Calculated Young's modulus, Poisson's ratio, Debye temperature and product of resistivity and mean free path of crystals that contain aluminium

The table below lists the calculated Young's modulus, Poisson's ratio, Debye temperature and product of resistivity and mean free path of 11 crystals that contain aluminium. All values were obtained with PBEsol in the unnamed code.

```
crystal	structure	Young's modulus (GPa)	Poisson's ratio	elastic Debye temperature (K)	resistivity × mean free path (×10⁻¹⁶ Ω m²)
BaAlGa	P-6m2	63.49	0.23	257	25.5
Nb2AlN	R-3m	91.70	0.41	307	14.1
Al3CuAg	P3m1	80.63	0.37	316	12.9
Ta3AlRu2	P4/mmm	225.40	0.31	335	12.7
TiAl2Pt	P4/mmm	165.22	0.32	374	21.2
AlRu2Mo3	P4/mmm	304.22	0.29	471	7.7
Al2RhMo	P4/mmm	253.93	0.28	501	7.9
NbAlCo2	P4/mmm	259.37	0.29	510	8.1
AlMoN2	P3m1	210.85	0.34	558	10.6
V2AlC	R-3m	195.95	0.31	569	10.9
V2Al	I4/mmm	245.53	0.24	602	10.6
```

In general, the product of resistivity and mean free path is smaller where the Young's modulus is higher, although the trend is not strict. The trend does not hold for TiAl2Pt and Al3CuAg. Although the Young's modulus of TiAl2Pt, 165.22 GPa, is higher than that of Al3CuAg, 80.63 GPa, its product of resistivity and mean free path is larger, at 21.2 ×10⁻¹⁶ Ω m² against 12.9 ×10⁻¹⁶ Ω m². The product of resistivity and mean free path ranges from 7.7 ×10⁻¹⁶ Ω m² for AlRu2Mo3 up to 25.5 ×10⁻¹⁶ Ω m² for BaAlGa. Averaged over the 3 crystals that contain molybdenum, the product of resistivity and mean free path is 8.7 ×10⁻¹⁶ Ω m², compared with 14.5 ×10⁻¹⁶ Ω m² for the remaining ones.